Crystals that contain oxygen: shear modulus, bulk modulus and refractive index

We compute the shear modulus, bulk modulus and refractive index of 15 crystals that contain oxygen with PBE, using VASP 6.6.1, and collect the results in the table.

| crystal | structure | shear modulus (GPa) | bulk modulus (GPa) | long-wavelength refractive index |
|---|---|---|---|---|
| Li2TaAsO6 | P4/m | 114 | 163.1 | 2.25 |
| ScIn3O6 | R3 | 63 | 156.6 | 2.21 |
| La4S5O | Cm | 24 | 62.4 | 2.50 |
| SiO2 | R32 | 27 | 65.0 | 1.45 |
| ZrO2 | I4_1/amd | 40 | 172.9 | 2.11 |
| GaBiO3 | P6_3/mmc | 44 | 141.0 | 2.44 |
| LiScO2 | P-6m2 | 58 | 129.6 | 1.99 |
| TaAg2SbO6 | R-3 | 81 | 173.5 | 2.42 |
| TaAlO4 | Cmmm | 120 | 210.7 | 2.16 |
| ScAl2InO6 | R3 | 95 | 172.9 | 2.05 |
| SiGeO4 | F-43m | 41 | 126.5 | 1.48 |
| Li2SnTeO6 | R3 | 87 | 125.0 | 2.11 |
| NaLiMgC2O6 | R3 | 30 | 49.6 | 1.57 |
| MgGeO3 | R32 | 97 | 171.0 | 1.97 |
| ScTaO4 | I-4m2 | 55 | 167.4 | 2.18 |

We find no clear link between the bulk modulus and the refractive index in this set. The bulk modulus barely separates SiGeO4 (126.5 GPa) from Li2SnTeO6 (125.0 GPa), yet their refractive index differs clearly, at 1.48 and 2.11.